## Calculated maximum shift of a host atom and outward shift of the neighbours of point defects in crystals that contain oxygen

For 14 point defects in crystals that contain oxygen, the maximum shift of a host atom and outward shift of the neighbours were calculated with PET-OMat-S in UPET. The values are given below.

| crystal | crystal structure | defect | max. shift of a host atom (Å) | mean outward shift of neighbours (Å) |
|---|---|---|---|---|
| AlFe2BiO6 | R3 | Al vacancy, cell of 39 atoms | 0.3 | 0.286 |
| ZrHf3O8 | P-42m | Hf vacancy (site 2 of 2), cell of 23 atoms | 0.3 | 0.113 |
| MgZnO2 | P3m1 | Zn vacancy, +2% biaxial strain in the (0001) plane, cell of 35 atoms | 0.2 | 0.207 |
| Zr3HfO8 | Pmm2 | Zr vacancy (site 2 of 2), cell of 23 atoms | 1.3 | 0.541 |
| Zn2SiSnO6 | R3 | Sn vacancy, cell of 39 atoms | 2.7 | -0.028 |
| Al2O3 | R-3c | Al vacancy, cell of 39 atoms | 0.2 | 0.161 |
| Ni3SO6 | R3 | Ni vacancy (site 1 of 3), cell of 39 atoms | 0.3 | 0.044 |
| IrWO5 | Amm2 | Ir-on-W antisite, cell of 28 atoms | 0.5 | 0.032 |
| Ba2TiSnO6 | Fm-3m | Ti-on-Ba antisite, cell of 30 atoms | 0.6 | -0.049 |
| HfO2 | P4_2/nmc | Hf vacancy, cell of 23 atoms | 0.2 | 0.179 |
| Ba3Ta2NiO9 | P-3m1 | O vacancy (next to 2 Ta), cell of 29 atoms | 0.1 | 0.084 |
| CuAg7O4 | R-3m | Ag vacancy (site 2 of 3), cell of 23 atoms | 0.2 | 0.160 |
| CrAg2O2 | P-3m1 | O vacancy, cell of 34 atoms | 0.1 | 0.054 |
| Mg3ZnO4 | R-3m | Mg vacancy (site 1 of 2), cell of 31 atoms | 0.2 | 0.128 |

The outward shift of the neighbours ranges from -0.049 Å for the Ti-on-Ba antisite in Ba2TiSnO6 to 0.541 Å for the Zr vacancy in Zr3HfO8. The maximum shift of a host atom is of no clear help in judging the outward shift of the neighbours for these crystals. Averaged over the 3 crystals that contain hafnium, the outward shift of the neighbours is 0.278 Å. Over the remaining crystals it is 0.098 Å.